**Minimum optical phonon frequency, elastic constant C33, Young's modulus and elastic constant C13 for a set of crystals of space group P4/mmm**

The following table collects the calculated minimum optical phonon frequency, elastic constant C33, Young's modulus and elastic constant C13 of 6 crystals of space group P4/mmm. The calculations were carried out in SIESTA at the WC level.

| crystal | min. optical phonon at Γ (cm⁻¹) | C33 (GPa) | Young's modulus (GPa) | C13 (GPa) |
|---|---|---|---|---|
| SrCaPCl | 92.7 | 155 | 74.55 | 11.4 |
| TiAl | 267.8 | 178 | 176.18 | 91.8 |
| BaCa2PbS | -53.0 | 93 | 56.63 | 7.5 |
| TiGa | 193.1 | 193 | 182.62 | 92.3 |
| Y2ZnRh | 94.4 | 119 | 88.93 | 67.3 |
| TiIn | 170.4 | 153 | 149.79 | 81.9 |

The Young's modulus ranges from 56.63 GPa for BaCa2PbS to 182.62 GPa for TiGa. Sorting the table by elastic constant C13 or by Young's modulus yields the same sequence of crystals. The series TiAl 176.18 GPa, TiGa 182.62 GPa, TiIn 149.79 GPa differs in one element only, taken from successive periods of the same group. The Young's modulus is not monotonic along it. In the table, negative frequencies denote imaginary modes. Their presence shows that the structure is not stable in the form considered.